Calculated lattice parameter a and formation energy of crystals of space group R-3m that contain tellurium

This table summarises the lattice parameter a and formation energy of 8 crystals of space group R-3m that contain tellurium. The values are not measured but were calculated with SevenNet-0+D3(BJ) in SevenNet 0.13.0.

```
crystal      a (Å)  formation energy (eV/atom)
GaGeTe      4.0609                      -0.226
BiSbTeSe2   4.1780                      -0.289
Sb2Te2Se    4.1828                      -0.187
MnBi2Te4    4.2472                      -0.221
Sb2Te3      4.2536                      -0.149
BiSbTe3     4.3091                      -0.198
Bi2Te3      4.3665                      -0.252
Cs2CdTe2O6  6.0957                      -1.419
```

Of the crystals listed, Sb2Te3 has the highest formation energy, at -0.149 eV/atom, and Cs2CdTe2O6 the lowest formation energy, at -1.419 eV/atom. Comparing the formation energy with the lattice parameter a across the table reveals no consistent pattern.